Computed with PET-OMAD-S (UPET): mean nearest-neighbour distance and formation energy for 8 crystals of space group R-3m.

| crystal | mean nearest-neighbour distance (Å) | formation energy (eV/atom) |
|---|---|---|
| PbC | 1.892 | 0.99 |
| Hf4NbN5 | 2.225 | -1.79 |
| ZrHf4N5 | 2.242 | -1.95 |
| HfNbC2 | 2.252 | -0.86 |
| Cu6AsP3 | 2.301 | 0.12 |
| Mg6AsP3 | 2.590 | -0.46 |
| SrCa4S5 | 2.840 | -2.21 |
| SnSb2Te2S2 | 2.873 | -0.13 |

PbC tops the table in formation energy with 0.99 eV/atom, while SrCa4S5 sits at the bottom with -2.21 eV/atom. Here the formation energy and the mean nearest-neighbour distance look unrelated. The 3 crystals that contain hafnium have a mean formation energy of -1.53 eV/atom, the others -0.34 eV/atom.